Crystals that contain platinum: Young's modulus and volume per atom

Calculations with SevenNet-l3i5 in SevenNet gave the Young's modulus and volume per atom of the 12 crystals that contain platinum listed here.

| crystal | structure | Young's modulus (GPa) | volume per atom (Å³) |
|---|---|---|---|
| MnNi9Pt2 | P-3m1 | 189.8 | 11.752 |
| Ni3Pt | Cu3Au type | 205.2 | 12.151 |
| CoNiCuPt | Pmmm | 197.6 | 12.419 |
| Fe2CoPt | P4/mmm | 195.7 | 12.454 |
| Ni3Pt2RuSi3 | Amm2 | 153.6 | 12.614 |
| PdPt2Si3 | P4mm | 63.3 | 14.789 |
| PtIrSi2 | P2_1/m | 96.5 | 15.067 |
| Ni2PdPtGe4 | Pm | 98.1 | 15.139 |
| PdPtSiGe | Pmc2_1 | 86.6 | 16.026 |
| Ta2CuPt | P4/mmm | 100.4 | 16.146 |
| In2AuPtGe2 | R-3m | 29.3 | 22.212 |
| Rb2ZnPtCl6 | P-3m1 | 12.5 | 26.865 |

- The largest volume per atom was calculated for Rb2ZnPtCl6, at 26.865 Å³, and the smallest volume per atom for MnNi9Pt2, at 11.752 Å³.
- The crystals with the higher Young's modulus generally had the smaller volume per atom.
- Compared with PdPt2Si3, Ta2CuPt had a higher Young's modulus, 100.4 GPa against 63.3 GPa, but a larger volume per atom, 16.146 Å³ against 14.789 Å³, contrary to the tendency.
- The tendency did not hold for CoNiCuPt and MnNi9Pt2 either. Of the two, CoNiCuPt had the higher Young's modulus (197.6 GPa, against 189.8 GPa for MnNi9Pt2), and yet the volume per atom of CoNiCuPt, 12.419 Å³, was larger than the 11.752 Å³ of MnNi9Pt2.
- Divided into the 5 crystals that contain nickel and the remaining ones, the table gave mean values of volume per atom of 12.815 Å³ and 17.651 Å³.